For 10 crystals of three elements, we calculated the minimum direct gaps with MS2, using GPAW, and the results are collected in the table below. Before these calculations, the structures had been relaxed with PBE. Unlike the other columns, the mean atomic mass comes from the formula rather than from the calculations.

| crystal | structure | minimum direct gap (eV) | mean atomic mass (u) |
|---|---|---|---|
| TaBiO4 | Cmc2_1 | 3.175 | 75.65 |
| NaIO4 | I4_1/a | 2.684 | 35.65 |
| CsPbBr3 | Amm2 | 2.026 | 115.96 |
| ZnCd3S4 | P3m1 | 1.496 | 66.36 |
| LaYO3 | P3m1 | 4.686 | 55.16 |
| LuYO3 | P3m1 | 4.375 | 62.37 |
| Al2GaP3 | Cm | 2.239 | 36.10 |
| AlB2P3 | P3m1 | 1.911 | 23.59 |
| Sr2NF | R-3m | 1.683 | 52.06 |
| MgZnF4 | P-42_1m | 5.152 | 27.61 |

Among these crystals, MgZnF4 has the largest minimum direct gap at 5.152 eV, while ZnCd3S4 has the smallest at 1.496 eV. Across these crystals, knowing the minimum direct gap says little about the mean atomic mass. The mean minimum direct gap is 3.730 eV among the 4 crystals that contain oxygen and 2.418 eV among the rest.